### Calculated static permittivity, density, electronic permittivity and volume per atom of crystals of space group P-43m

I run PBE calculations in the unnamed plane-wave code for 10 crystals of space group P-43m, and the table shows the resulting static permittivity, density, electronic permittivity and volume per atom.

| crystal | static relative permittivity | density (g/cm³) | electronic relative permittivity | volume per atom (Å³) |
|---|---|---|---|---|
| NbAg3Se4 | 6.0 | 5.0 | 5.632 | 30.5 |
| Mg3ZnSe4 | 8.1 | 3.6 | 5.226 | 26.1 |
| NbCu3S4 | 6.6 | 4.0 | 6.354 | 21.3 |
| VCu3S4 | 7.5 | 3.8 | 7.143 | 20.0 |
| Be4Se3S | 7.7 | 3.8 | 5.826 | 16.6 |
| Be4SeS3 | 7.5 | 2.9 | 5.445 | 15.2 |
| SiSn3C4 | 13.6 | 6.1 | 9.490 | 14.7 |
| Ga3AlN4 | 10.2 | 5.3 | 5.637 | 11.5 |
| GaAl3N4 | 9.1 | 3.9 | 4.930 | 10.9 |
| Al3BN4 | 10.2 | 3.3 | 4.862 | 9.4 |

The static permittivity and the volume per atom mostly run against each other. A higher static permittivity usually comes with a smaller volume per atom. Compare Mg3ZnSe4 with Be4SeS3. The static permittivity is 8.1 for Mg3ZnSe4 and 7.5 for Be4SeS3. The volume per atom is 26.1 Å³ and 15.2 Å³. So Mg3ZnSe4 has the higher static permittivity and yet the larger volume per atom. Of the crystals in the table, 4 contain sulfur. Their mean static permittivity is 7.3, against 9.5 for the others.